For this exercise we take 18 films that contain nitrogen and tabulate their surface energy and mean nearest-neighbour distance, values that were calculated with PET-MAD-S 1.6 using UPET 0.3.1.

| crystal | crystal structure | film | surface energy (J/m²) | mean nearest-neighbour distance (Å) |
|---|---|---|---|---|
| TaN(10-10) | P-62m | 15.0 Å | 3.5 | 2.029 |
| AlN(110) | rock salt | 21.5 Å | 3.4 | 1.983 |
| Ta2N(10-11) | P-31m | 13.4 Å | 3.1 | 2.108 |
| YSc2N3(10-10) | P-3m1 | 11.3 Å | 3.1 | 2.139 |
| Ti4VN5(001) | Immm | 14.8 Å | 3.0 | 2.054 |
| ZrTi2N3(10-10) | P-3m1 | 8.0 Å | 2.8 | 2.033 |
| Nb3CN2(001) | Immm | 4.7 Å | 2.2 | 2.151 |
| TiMoN2(10-10) | P-3m1 | 7.4 Å | 2.1 | 2.074 |
| W2MoN3(010) | Cm | 5.7 Å | 2.0 | 2.085 |
| WN(11-20) | WC type | 8.6 Å | 1.9 | 2.119 |
| Ta2CN(11-20) | P3m1 | 9.7 Å | 1.8 | 2.035 |
| Sn3N4(0001) | P6_3/m | 6.9 Å | 1.7 | 1.992 |
| HfMoN2(11-20) | P-6m2 | 3.6 Å | 1.6 | 2.022 |
| ZnSiN2(11-20) | P3m1 | 4.6 Å | 1.5 | 1.745 |
| HfN(001) | rock salt | 9.0 Å | 1.4 | 2.190 |
| Ca2N(11-20) | R-3m | 9.0 Å | 0.9 | 2.265 |
| AlGaPN(11-20) | R3m | 8.7 Å | 0.5 | 1.933 |
| B2PN(11-20) | R3m | 5.8 Å | 0.0 | 1.573 |

The mean nearest-neighbour distance ranges from 1.573 Å for B2PN(11-20) up to 2.265 Å for Ca2N(11-20). If we compare the surface energy with the mean nearest-neighbour distance, no clear pattern emerges from these crystals.